**Calculated gap between filled and empty levels and maximum atomic spin moment of point defects in crystals that contain zirconium**

This table contains 11 point defects in crystals that contain zirconium and their gap between filled and empty levels and maximum atomic spin moment, each calculated with LDA in VASP 6.6.1. The crystal structures had been relaxed beforehand with PBEsol.

| crystal | crystal structure | defect | gap between filled and empty levels (eV) | max. spin moment of an atom (μB) |
|---|---|---|---|---|
| ZrHfO4 | P-4m2 | Zr vacancy, cell of 23 atoms | 0.034 | 0.5 |
| ZrHfN2Cl2 | – | Hf vacancy, sheet, cell of 23 atoms | 0.094 | 0.3 |
| ZrTi3O8 | C222 | In-doped, cell of 36 atoms | 0.155 | 0.4 |
| ZrHf3O8 | P-4m2 | Hf vacancy (site 2 of 2), cell of 47 atoms | 0.025 | 0.5 |
| ZrHfSiGeO8 | I-4 | Ta-doped, cell of 48 atoms | 0.267 | 0.6 |
| Ba2ZrTiO6 | P4mm | As-doped, cell of 40 atoms | 0.000 | 0.3 |
| Zr3GeO8 | I-42m | Nb-doped, cell of 24 atoms | 0.287 | 0.8 |
| ZrGePb2O6 | I4mm | 8.33% N | 0.000 | 0.5 |
| ZrHfSi2O8 | C2/m | Si vacancy, cell of 35 atoms | 0.416 | 0.6 |
| ZrSi3Ge2N8 | Pm | N vacancy (site 1 of 8), cell of 41 atoms | 0.015 | 0.2 |
| ZrO2 | I4_1/amd | Zr vacancy, cell of 29 atoms | 0.165 | 0.5 |

Where the gap between filled and empty levels is larger, the maximum atomic spin moment is usually larger as well. The tendency does not hold for the Hf vacancy in ZrHfN2Cl2 and ZrGePb2O6 with 8.33% N. The gap between filled and empty levels of the Hf vacancy in ZrHfN2Cl2 is larger, 0.094 eV against 0.000 eV, but its maximum atomic spin moment, 0.3 μB, is smaller than that of ZrGePb2O6 with 8.33% N, 0.5 μB.

The tendency also fails for In-doped ZrTi3O8 relative to the Hf vacancy in ZrHf3O8. With a larger gap between filled and empty levels of 0.155 eV compared with 0.025 eV, In-doped ZrTi3O8 nevertheless shows a smaller maximum atomic spin moment, 0.4 μB against 0.5 μB. Averaged over the 3 crystals that contain silicon, the gap between filled and empty levels is 0.233 eV, against 0.095 eV for the rest.